Calculated density and mean nearest-neighbour distance of crystals that contain tellurium

The table lists the density and mean nearest-neighbour distance of 7 crystals that contain tellurium. All values were calculated with rev-vdW-DF2 in CP2K 2026.2.

```
crystal      structure  density (g/cm³)  mean nearest-neighbour distance (Å)
ReMo3Te4S4          Pm             7.07                               2.5477
ZrTi2Te2Se4       C2/m             5.55                               2.6336
Hf4Te5S3            Cm             7.13                               2.6824
LiInTe2            R3m             4.69                               2.7489
Sc2GeTe3Se         R3m             4.88                               2.7685
GaGe2SbTe5          Cm             5.99                               2.8383
LaPbTe2         P4/mmm             7.06                               3.2731
```

Sorted by mean nearest-neighbour distance, the crystals show no orderly pattern in their densities.